## Crystals that contain carbon: calculated transverse speed of sound, Young's modulus, density and longitudinal speed of sound

All values of transverse speed of sound, Young's modulus, density and longitudinal speed of sound in the table refer to 6 crystals that contain carbon and were computed with MACE at the MACE-MPA-0 level.

| crystal | structure | transverse speed of sound (km/s) | Young's modulus (GPa) | density (g/cm³) | longitudinal speed of sound (km/s) |
|---|---|---|---|---|---|
| Sc5MnAl2C2 | I4/mmm | 4.62 | 177.2 | 3.5 | 7.5 |
| Zr5CN4 | C2/m | 4.62 | 375.0 | 7.0 | 8.0 |
| Hf2Nb3C5 | R-3m | 4.37 | 466.3 | 9.8 | 7.5 |
| Ti7CrCN3 | C2 | 4.37 | 233.1 | 4.9 | 7.7 |
| TaNb3C2N2 | R-3m | 3.46 | 307.4 | 9.5 | 7.2 |
| Ge3C | P-4m2 | 2.56 | 102.6 | 5.6 | 5.6 |

In general, a higher Young's modulus goes along with a higher density in this set. This trend does not hold for every pair, however. Of Sc5MnAl2C2 and Ge3C, Sc5MnAl2C2 has the higher Young's modulus (177.2 GPa against 102.6 GPa), yet its density (3.5 g/cm³) is lower than that of Ge3C (5.6 g/cm³). The highest density in the table is found for Hf2Nb3C5, at 9.8 g/cm³, and the lowest for Sc5MnAl2C2, at 3.5 g/cm³.

The present calculations say nothing about whether all of these crystals can be made, and some have so far been described only on paper.